I've put the minimum direct gaps of 7 crystals of two elements into the table below. The figures come from revPBE calculations run in PySCF 2.15.1. The crystal structures themselves come from an earlier relaxation with PBEsol. The mean atomic masses come straight from the chemical formulae rather than from the calculations.

| crystal | minimum direct gap (eV) | mean atomic mass (u) |
|---|---|---|
| CaS (rock salt) | 3.5 | 36.07 |
| OsSi (P2_13) | 0.6 | 109.16 |
| AgCl (wurtzite) | 1.3 | 71.66 |
| ZnSe (wurtzite) | 1.5 | 72.18 |
| CdAs2 (I4_122) | 1.0 | 87.42 |
| ZnTe (wurtzite) | 1.4 | 96.49 |
| TiO2 (P3_221) | 3.5 | 26.62 |

If you compare two crystals, the one with the larger minimum direct gap usually has the lower mean atomic mass. There are exceptions, such as ZnSe compared with AgCl. The minimum direct gap is larger for ZnSe, at 1.5 eV rather than 1.3 eV, and yet the mean atomic mass is higher, at 72.18 u rather than 71.66 u.